Calculated band gaps of crystals of space group I4/mcm that contain fluorine

This section reports band gaps of 8 crystals of space group I4/mcm that contain fluorine, computed with HSE06@PBE in GPAW 26.7.0. Geometry relaxation had been carried out with PBEsol and was not repeated here. Unlike the other columns, the mean atomic mass is obtained from the formula and not computed.

```
crystal  mean atomic mass (u)  band gap (eV)
LiHF2                      11           10.3
NaHF2                      15            9.2
KHF2                       20            9.4
KBrF4                      32            5.0
KAgF4                      37            3.9
CsHF2                      43            8.8
AlTlF4                     51            5.3
KAuF4                      52            4.6
```

The mean atomic mass and the band gap broadly move in opposite directions: a higher mean atomic mass usually comes with a smaller band gap. A counterexample is CsHF2 against KBrF4: its mean atomic mass is higher (43 u against 32 u), but its band gap of 8.8 eV is larger than the 5.0 eV of KBrF4. Along the series LiHF2 10.3 eV, NaHF2 9.2 eV, KHF2 9.4 eV, the band gap rises at some steps and falls at others.